**Minimum optical phonon frequency and shear modulus of crystals of space group R-3c**

Listed below are 10 crystals of space group R-3c with their minimum optical phonon frequency and shear modulus, each worked out in UPET with PET-OMat-S.

| crystal | min. optical phonon at Γ (cm⁻¹) | shear modulus (GPa) |
|---|---|---|
| Al2O3 | 290.7 | 149 |
| AlBO3 | 244.3 | 126 |
| GaBO3 | 197.3 | 96 |
| VBO3 | 214.0 | 79 |
| NbAl5 | 145.1 | 71 |
| CrAl5 | 139.9 | 66 |
| Al2S3 | 162.3 | 51 |
| Al5Ru | 70.9 | 45 |
| Ga2S3 | 61.4 | 23 |
| In2S3 | 55.7 | 22 |

Of all the crystals in the table, Al2O3 has the highest minimum optical phonon frequency at 290.7 cm⁻¹, while In2S3 has the lowest minimum optical phonon frequency at 55.7 cm⁻¹. A higher minimum optical phonon frequency mostly goes with a higher shear modulus here, although the trend is not strict. VBO3 goes against this: its minimum optical phonon frequency is higher than that of GaBO3 (214.0 cm⁻¹ against 197.3 cm⁻¹), yet its shear modulus is lower (79 GPa against 96 GPa).